Values of mean nearest-neighbour distance and density of states near the Fermi level were computed with LDA in SIESTA 5.4.2 for 9 crystals of space group P6_3/mmc. They are listed below.

| crystal | mean nearest-neighbour distance (Å) | DOS within 0.2 eV of the Fermi level (states/eV per atom) |
|---|---|---|
| Ti2Al | 2.63 | 1.1 |
| Mg2CdPt | 2.66 | 0.5 |
| BaInP | 2.93 | 0.4 |
| Cr2SbTe2 | 2.65 | 0.4 |
| TiGe | 2.49 | 0.3 |
| Ti2CS | 2.21 | 0.2 |
| Hf2InC | 2.44 | 0.2 |
| Mg2PtSi | 2.62 | 0.2 |
| SiS2 | 2.36 | 0.2 |

There is a tendency for the mean nearest-neighbour distance to be larger in crystals whose density of states near the Fermi level is higher. Ti2Al has a higher density of states near the Fermi level than BaInP (1.1 states/eV per atom against 0.4 states/eV per atom), but its mean nearest-neighbour distance is smaller (2.63 Å against 2.93 Å).